Using SIESTA and LDA, the maximum gap near the Fermi level and maximum atomic spin moment were calculated for 17 point defects in crystals that contain nitrogen, as listed in the table below. Before these calculations, all structures had been relaxed with PBE.

```
crystal     crystal structure                             defect  max. gap near the Fermi level (eV)  max. spin moment of an atom (μB)
Si3N4                   I-43d          B-doped, cell of 28 atoms                                 3.5                              0.10
Li16Nb2N8O                R-3   F interstitial, cell of 28 atoms                                 3.3                              0.13
Si2N2O                 Cmc2_1         As-doped, cell of 30 atoms                                 3.1                              0.68
ScAlN2                   P3m1       Sc vacancy, cell of 35 atoms                                 2.3                              0.57
ScAl4InN6                  Cm                           8.33% Cd                                 2.3                              0.34
Al5GaN6                    R3         Pb-doped, cell of 48 atoms                                 2.1                              0.17
Al2InN3                Cmc2_1         Cd-doped, cell of 36 atoms                                 2.1                              0.27
SiGe5N8                   I-4                             10% Ga                                 1.9                              0.08
Sc3AlGa2N6                 Cm          C-doped, cell of 36 atoms                                 1.6                              0.35
GaAlN2                     Cm  Ga interstitial, cell of 49 atoms                                 1.3                              0.30
AlGa2N3                  P3m1   N interstitial, cell of 37 atoms                                 1.1                              0.49
Sc3Al2InN6               P3m1         Pb-doped, cell of 36 atoms                                 1.1                              0.24
AlN               zinc blende   N interstitial, cell of 55 atoms                                 1.1                              0.59
Ge3N4                  P6_3/m       Ge vacancy, cell of 27 atoms                                 1.0                              0.82
ScAlGa2N4               P-42m  Ga interstitial, cell of 33 atoms                                 0.8                              0.15
Ge2SnN4                    Cc         Al-doped, cell of 28 atoms                                 0.7                              0.12
YN                  rock salt        Y vacancy, cell of 31 atoms                                 0.6                              0.09
```

Of all the crystals listed, the Ge vacancy in Ge3N4 comes out with the largest maximum atomic spin moment (0.82 μB), while SiGe5N8 with 10% Ga has the smallest (0.08 μB). The maximum atomic spin moment and the maximum gap near the Fermi level vary largely independently of each other across the table.